This table holds calculated densities for 18 crystals of space group Cmmm. The calculations used PET-MAD-S 1.6 and were run in UPET. Mean atomic mass comes from the chemical formula, not from the calculations.

```
crystal     density (g/cm³)  mean atomic mass (u)
HfSiO4                7.412                 45.10
HfTa2NbN4            13.126                 86.17
GaIn3P4               5.617                 67.26
TaVO5                 4.324                 44.56
Cu3Ir                12.528                 95.71
WMo                  14.620                139.90
W2MoS9                3.818                 62.68
Al7Cu                 3.457                 31.55
Hg6Te5Se              9.589                160.04
Co3NiSi8              5.075                 38.35
TiAl2                 3.588                 33.94
TaVSi2                8.338                 72.02
Ti4CN3                5.242                 30.69
WMoO4                 8.655                 57.30
WSO2                  5.661                 61.97
LuSc2F9               3.485                 36.32
Ta2O5                 7.604                 63.13
ZrTaCo4Si4            7.966                 62.02
```

Where the mean atomic mass is higher, the density is mostly higher too. GaIn3P4 and WMoO4 go against this tendency. GaIn3P4 has the higher mean atomic mass of the two (67.26 u against 57.30 u). Yet its density is lower: 5.617 g/cm³ against 8.655 g/cm³.

GaIn3P4 has the heavier atoms, yet it is less dense than WMoO4. Its atoms take up more room: 19.884 Å³ per atom against 10.993 Å³. Density is the mean atomic mass divided by the volume per atom, so the larger volume outweighs the heavier atoms. W2MoS9 and HfSiO4 also break the trend. The mean atomic mass is higher for W2MoS9: 62.68 u against 45.10 u. The density of W2MoS9 is nevertheless lower than that of HfSiO4, at 3.818 g/cm³ against 7.412 g/cm³. Density equals mean atomic mass over volume per atom. For W2MoS9 the mass is larger, but the volume per atom is also larger: 27.259 Å³ compared with 10.102 Å³ for HfSiO4. The volume wins, so W2MoS9 is less dense. WMo and Al7Cu mark the two ends of the density range. The value is 14.620 g/cm³ for WMo and 3.457 g/cm³ for Al7Cu.